A look at elastic constant C44 and volume per atom in crystals that contain barium

The table below lists the elastic constant C44 and volume per atom of 13 crystals that contain barium, all calculated with SevenNet-0 in SevenNet 0.13.0.

```
crystal              C44 (GPa)  volume per atom (Å³)
BaS (rock salt)             17                33.723
Ba2TiNbTe6 (P-3m1)           2                32.233
BaPbSeS (R3m)               21                31.981
BaIn2AuGe (I4mm)             8                27.038
BaSnO2 (R3m)                20                21.888
Cs2BaV4O12 (P4/mmm)         10                20.799
Ba3Sc2HfO9 (P-3m1)          69                14.956
Ba2CaHf3O9 (P-3m1)          90                14.503
BaSrHfSnO6 (P4/nmm)         82                14.409
BaNb2PbO6 (P4/mmm)          50                14.073
BaSr2Nb3O9 (P-3m1)          85                13.897
BaNaNb2O6 (P4/mmm)          67                13.624
BaAlBO3F2 (P-62c)           32                12.689
```

Here elastic constant C44 and volume per atom pull in opposite directions. Where the elastic constant C44 is higher, the volume per atom is usually smaller. Not every crystal fits. Ba2CaHf3O9 has an elastic constant C44 of 90 GPa and BaAlBO3F2 one of 32 GPa, so the elastic constant C44 of Ba2CaHf3O9 is higher. Yet the volume per atom of Ba2CaHf3O9 is larger: 14.503 Å³ against 12.689 Å³. BaS has the largest volume per atom in the table, at 33.723 Å³, and BaAlBO3F2 the smallest, at 12.689 Å³. Split the table in two. The 9 crystals that contain oxygen average 15.649 Å³ in volume per atom, the others 31.244 Å³.